**Calculated band gap and net spin moment per atom for crystals that contain lead**

This entry holds the band gap and net spin moment per atom of 7 crystals that contain lead, as calculated with LAK in VASP 6.6.1. The structures used here come from earlier relaxations with PBE. The mean atomic mass column comes from the formulas, not from the calculations.

```
crystal	structure	band gap (eV)	mean atomic mass (u)	net moment per atom (μB)
TaFePb2O6	Fm-3m	1.7	74.72	0.500
CaNbFePbO6	F-43m	1.4	49.20	0.500
TaFeGePbO6	F-43m	1.6	61.26	0.500
BaV2PbSe6	P-6m2	0.0	92.02	0.201
HfRuPb2O6	C2/m	0.0	79.00	0.200
Ru2PbAs2H2O10	C2/m	0.8	42.42	0.117
MnHgPb2O4	P4/mmm	0.6	91.74	0.000
```

Among the 3 crystals that contain iron, the mean band gap is 1.6 eV, compared with 0.3 eV for the remaining ones. In most pairs of crystals, the one with the larger band gap also has the larger net spin moment per atom. Compare Ru2PbAs2H2O10 and BaV2PbSe6: band gap 0.8 eV and 0.0 eV, net spin moment per atom 0.117 μB and 0.201 μB. Here the crystal with the larger band gap has the smaller net spin moment per atom, against the trend.

It should be kept in mind that calculations like these do not show which of the crystals can be made. Some have so far been described only on paper.